## Computed values for films with (10-10) faces: surface energy and mean nearest-neighbour distance

This table lists the surface energy and mean nearest-neighbour distance of 19 films with (10-10) faces. All values were calculated with MACE-MPA-0+D3(BJ) in MACE 0.3.16.

\begin{tabular}{lrrrr}
\hline
crystal & crystal structure & film & surface energy (J/m²) & mean nearest-neighbour distance (Å) \\
\hline
Cs2ScCoBr6(10-10) & P-3m1 & 13.1 Å & 0.192 & 2.850 \\
CsICl2(10-10) & R-3m & 7.2 Å & 0.196 & 2.806 \\
MgZnCdTe3(10-10) & P6\_3mc & 7.7 Å & 0.337 & 2.705 \\
ZnTe(10-10) & wurtzite & 11.1 Å & 0.371 & 2.611 \\
In6SbAs2P3(10-10) & P31m & 6.4 Å & 0.642 & 2.568 \\
InP(10-10) & wurtzite & 7.3 Å & 0.699 & 2.513 \\
Zn2CdSe3(10-10) & P6\_3mc & 3.5 Å & 0.380 & 2.435 \\
CdO(10-10) & wurtzite & 15.7 Å & 0.919 & 2.178 \\
YAuO2(10-10) & P6\_3/mmc & 15.3 Å & 1.031 & 2.086 \\
RhAgO2(10-10) & P6\_3/mmc & 10.6 Å & 1.183 & 2.041 \\
MgZn5O6(10-10) & P31m & 14.6 Å & 1.256 & 1.960 \\
ZnO(10-10) & wurtzite & 14.2 Å & 1.211 & 1.953 \\
MgZnO2(10-10) & R-3m & 4.3 Å & 2.301 & 1.922 \\
InCuO2(10-10) & R-3m & 4.8 Å & 1.497 & 1.905 \\
AlInO3(10-10) & P6\_3/mmc & 5.6 Å & 1.079 & 1.903 \\
SiSnC2(10-10) & P6\_3mc & 5.8 Å & 1.500 & 1.900 \\
GaN(10-10) & wurtzite & 11.0 Å & 1.901 & 1.897 \\
AlInCu2O4(10-10) & P-3m1 & 8.0 Å & 0.853 & 1.894 \\
CuRhO2(10-10) & R-3m & 4.5 Å & 1.317 & 1.841 \\
\hline
\end{tabular}

Now compare surface energy and mean nearest-neighbour distance. Crystals with a higher surface energy mostly have a smaller mean nearest-neighbour distance. This is a tendency, not a strict rule. The trend does not hold for every pair. Compare MgZn5O6(10-10) with AlInCu2O4(10-10). The surface energy of MgZn5O6(10-10) is 1.256 J/m², that of AlInCu2O4(10-10) is 0.853 J/m². But the mean nearest-neighbour distance of MgZn5O6(10-10) is larger, at 1.960 Å against 1.894 Å. Split the table in two. The 10 crystals that contain oxygen have a mean surface energy of 1.265 J/m². The others have a mean of 0.691 J/m².